## Crystals of space group C2/m: band gap and volume per atom

Each row gives band gap and volume per atom for one of 8 crystals of space group C2/m. The values come from LDA calculations in SIESTA.

| crystal | band gap (eV) | volume per atom (Å³) |
|---|---|---|
| SiSn3Se8 | 0.00 | 24.7 |
| ZnSnO3 | 1.53 | 12.5 |
| RuSe4 | 0.00 | 20.5 |
| ZnSiO3 | 3.21 | 9.2 |
| ZnGeO3 | 1.77 | 10.1 |
| HfSeS | 0.33 | 22.0 |
| MgZn2C3N6 | 2.23 | 10.3 |
| MnCoPd2 | 0.00 | 12.9 |

- The volume per atom and the band gap tend to move in opposite directions in this table.
- Compare HfSeS with MnCoPd2. The volume per atom is 22.0 Å³ for HfSeS and 12.9 Å³ for MnCoPd2. The band gap is 0.33 eV for HfSeS and 0.00 eV for MnCoPd2, so HfSeS has the larger band gap despite its larger volume per atom.
- The mean band gap is 2.19 eV for crystals that contain zinc, of which there are 4. For the rest it is 0.08 eV.

The calculated volumes are from LDA. They are usually slightly smaller than measured, so the densities are slightly high.